## Distance to the site's neighbours and substitution energy computed for point defects in crystals that contain lead

What follows is a table of distance to the site's neighbours and substitution energy for 12 point defects in crystals that contain lead, computed with MACE-MPA-0 in MACE 0.3.16.

\begin{tabular}{lrrrr}
\hline
crystal & crystal structure & defect & mean distance to neighbours (Å) & substitution energy (eV) \\
\hline
Re2PbO6 & R-3m & Bi-doped, cell of 27 atoms & 2.302 & 1.0 \\
Pb5Se4S & R-3m & Sb-doped, cell of 30 atoms & 2.951 & 0.9 \\
GePbB2O6 & R-3 & Bi-doped, cell of 40 atoms & 2.462 & 1.0 \\
Rh3Pb2Se2 & R-3m & Al-doped, cell of 28 atoms & 2.740 & -0.4 \\
PbO2 & Pbcn & Sb-doped, cell of 24 atoms & 2.043 & -2.8 \\
La2PbS4 & I-42d & Sb-doped, cell of 28 atoms & 3.093 & 1.5 \\
PbF2 & fluorite & Si-doped, cell of 24 atoms & 2.753 & 1.0 \\
PbTiO3 & Pmm2 & N-doped, +0.75\% biaxial strain in the (100) plane, cell of 30 atoms & 1.962 & 4.1 \\
PbTe & rock salt & Nb-doped, cell of 32 atoms & 2.978 & 1.5 \\
La5Pb3 & P6\_3/mcm & K-doped, cell of 32 atoms & 3.509 & 1.2 \\
Nb3Pb & Pm-3n & Al-doped, cell of 32 atoms & 2.876 & -1.3 \\
Al2GePbI2 & – & Sn-doped, sheet, cell of 24 atoms & 2.983 & -0.1 \\
\hline
\end{tabular}

In this table the substitution energy and the distance to the site's neighbours show no clear relation to each other. N-doped PbTiO3 has the highest substitution energy in the table, at 4.1 eV. The lowest substitution energy belongs to Sb-doped PbO2, at -2.8 eV. All defects here are neutral. Their energies are for atoms exchanged with the pure elements.